### Maximum atomic spin moment and substitution energy of antimony-doped crystals

The table below lists the maximum atomic spin moment and substitution energy of 10 antimony-doped crystals, all calculated with r2SCAN in VASP.

```
crystal      crystal structure                      defect  max. spin moment of an atom (μB)  substitution energy (eV)
Cu2AgPS4                Pmn2_1  Sb-doped, cell of 32 atoms                             0.192                       2.1
RbNiCl3               P6_3/mmc  Sb-doped, cell of 30 atoms                             1.523                       2.1
MgCu2SiSe4              Pmn2_1  Sb-doped, cell of 32 atoms                             0.168                       2.1
SrGa2Te2Se2               Cccm  Sb-doped, cell of 28 atoms                             0.297                       2.3
CdCuAgSiS4                 I-4  Sb-doped, cell of 32 atoms                             0.306                       2.6
ZnCu2SiS4               Pmn2_1  Sb-doped, cell of 32 atoms                             0.150                       2.7
PbF2                  fluorite  Sb-doped, cell of 24 atoms                             0.348                       2.8
MgSe               zinc blende  Sb-doped, cell of 54 atoms                             0.279                       5.0
Mg2Zn3S5                   R3m  Sb-doped, cell of 40 atoms                             0.266                       5.3
Mg2SiO4                 spinel  Sb-doped, cell of 56 atoms                             0.251                       8.4
```

Of the crystals in the table, 4 contain magnesium. Their mean substitution energy is 5.2 eV, while the others have a mean of 2.4 eV. The maximum atomic spin moment does not follow the substitution energy in any clear way across these crystals.

These are neutral defects. Their energies are taken relative to the pure elements, with which atoms are exchanged.